Cohesive energies for a set of crystals of three elements

The unnamed code was used to compute the cohesive energies of 8 crystals of three elements with PBEsol. The table collects the results. The mean atomic mass is bookkeeping. It follows from the formula of each crystal.

<table>
<tr><th>crystal</th><th>cohesive energy (eV/atom)</th><th>mean atomic mass (u)</th></tr>
<tr><td>TiSeS (P3m1)</td><td>5.33</td><td>53.0</td></tr>
<tr><td>ZrGeTe (P4/nmm)</td><td>5.46</td><td>97.2</td></tr>
<tr><td>MoSeS (P-3m1)</td><td>5.33</td><td>69.0</td></tr>
<tr><td>Sc3InN (Pm-3m)</td><td>5.59</td><td>52.7</td></tr>
<tr><td>LiGeN (P6_3mc)</td><td>4.14</td><td>31.2</td></tr>
<tr><td>InGaP2 (R3m)</td><td>3.67</td><td>61.6</td></tr>
<tr><td>RbCdF3 (cubic perovskite)</td><td>3.65</td><td>51.0</td></tr>
<tr><td>GeSb2Te4 (R-3m)</td><td>3.10</td><td>118.1</td></tr>
</table>

At the top for cohesive energy stands Sc3InN, with 5.59 eV/atom. At the bottom stands GeSb2Te4, with 3.10 eV/atom. Does the cohesive energy follow the mean atomic mass here? Not in any clear way.